In the following table I have gathered the maximum atomic spin moments of 10 crystals of space group R3, which were obtained from r2SCAN calculations carried out in VASP. Before these calculations, the structures of the crystals had been relaxed with a different method, PBEsol. It should be said that the mean atomic mass does not come from the calculations but simply from the formula of each crystal.

\begin{tabular}{lrr}
\hline
crystal & mean atomic mass (u) & max. spin moment of an atom (μB) \\
\hline
TiAl3O6 & 22 & 0.9 \\
ZnCo4Ge3 & 65 & 0.7 \\
InCo4Ge3 & 71 & 0.9 \\
NiSiBi2O6 & 60 & 1.7 \\
Ti2AlBiO6 & 43 & 0.8 \\
Mn3MoGe4 & 69 & 2.9 \\
Cr2GaCuSe6 & 71 & 2.9 \\
Fe3Co3Pd & 64 & 2.9 \\
GaFeBi2O6 & 64 & 4.1 \\
TiMn3O6 & 31 & 4.3 \\
\hline
\end{tabular}

Of all the crystals in the table, TiMn3O6 has the largest maximum atomic spin moment at 4.3 μB, while ZnCo4Ge3 has the smallest maximum atomic spin moment at 0.7 μB. In this table, the maximum atomic spin moment and the mean atomic mass do not seem to be related in any clear way.